I ran LAK calculations in VASP for 7 crystals of space group I4/mcm, and the table gives the band gap, lattice parameter c, density and effective electron mass that came out of them.

```
crystal	band gap (eV)	c (Å)	density (g/cm³)	electron mass (mₑ)
KHCl2	6.341	7.68	2.0	0.43
KHF2	7.797	6.63	2.5	0.56
CaBe2N2	3.160	6.91	2.7	0.54
KHBr2	5.269	8.02	3.1	0.35
SrBe2N2	2.491	7.66	3.7	0.43
CaPbO3	0.416	8.55	6.8	0.18
SrPbO3	0.471	8.73	7.5	0.23
```

Crystals with a larger lattice parameter c mostly have a smaller effective electron mass. The tendency does not hold for SrPbO3 and CaPbO3. The lattice parameter c of SrPbO3 is 8.73 Å and that of CaPbO3 is 8.55 Å, but the effective electron mass of SrPbO3, 0.23 mₑ, is larger than the 0.18 mₑ of CaPbO3. The effective electron mass ranges from 0.18 mₑ for CaPbO3 to 0.56 mₑ for KHF2.